Calculated formation energy, minimum optical phonon frequency and mean nearest-neighbour distance of crystals that contain indium

Listed below are 14 crystals that contain indium with their formation energy, minimum optical phonon frequency and mean nearest-neighbour distance, calculated in UPET 0.3.1 at the PET-MAD-S 1.6 level. The calculations do not determine the mean atomic mass, which the formula gives.

```
crystal	structure	formation energy (eV/atom)	min. optical phonon at Γ (cm⁻¹)	mean nearest-neighbour distance (Å)	mean atomic mass (u)
In5BN6	Cm	-0.07	-476.92	1.9540	55.7
Na2AlInCl6	P4/mmm	-1.42	-129.62	2.6715	40.0
AlGa4InSb6	P3m1	-0.22	26.03	2.6744	95.9
AlIn3Sb2As2	R3m	-0.30	31.43	2.6381	95.6
AlIn2SbN2	P3m1	-0.42	32.69	2.1439	67.7
AlIn4Sb3As2	Cm	-0.30	41.07	2.6328	100.1
In2SbP	Pmn2_1	-0.27	42.55	2.6196	95.6
RbInTe2	I4/mcm	-0.92	45.98	3.0599	113.9
Al3In3As5P	Cm	-0.49	48.19	2.4941	69.2
InBSb2	R3m	0.33	50.85	2.4264	92.3
AlGa2In3P6	Cm	-0.45	58.73	2.4127	58.1
Lu2InN3	P-3m1	-1.41	88.57	2.3380	84.5
Al3InC3	P-6m2	0.20	94.02	2.0215	33.1
Sc4InN5	C2/m	-1.76	140.85	2.2256	36.5
```

In the table, the formation energy of InBSb2 (0.33 eV/atom) is the highest, and that of Sc4InN5 (-1.76 eV/atom) the lowest. No consistent trend connects the minimum optical phonon frequency with the formation energy here. Splitting the table gives 6 crystals that contain antimony, with a mean formation energy of -0.20 eV/atom. The other crystals average -0.79 eV/atom. In the table of phonon frequencies, a negative value stands for an imaginary mode. Such a mode shows that the structure is unstable as given.